### Band gaps of crystals that contain sulfur

We ran HLE17 calculations in VASP for 9 crystals that contain sulfur, and the table gives their band gaps. The geometries were taken from an earlier relaxation with HSE06+D3. The column for mean atomic mass is taken from the formula, not from the calculations.

```
crystal              mean atomic mass (u)  band gap (eV)
Mg2Al2Te2S3 (P-3m1)                    50           2.96
Mg2Ga2Te2S3 (P-3m1)                    60           1.93
SnS2 (P6_3mc)                          61           1.85
Mg2In2Te2S3 (P-3m1)                    70           1.82
SnS2 (R-3m)                            61           1.75
ZrS2 (CdI2 type)                       52           1.34
P2Te2S (R-3m)                          70           0.64
W2TeSe2S (P3m1)                       114           0.60
Sc2Te2S (R-3m)                         75           0.48
```

The mean atomic mass and the band gap tend to move in opposite directions: a higher mean atomic mass usually comes with a smaller band gap. An exception appears with SnS2 (P6_3mc) (mean atomic mass 61 u, band gap 1.85 eV) and ZrS2 (mean atomic mass 52 u, band gap 1.34 eV): the crystal with the higher mean atomic mass, SnS2 (P6_3mc), has the larger band gap. The band gap drops steadily along Mg2Al2Te2S3 2.96 eV, Mg2Ga2Te2S3 1.93 eV, Mg2In2Te2S3 1.82 eV, where a single element is replaced by the next one down its group.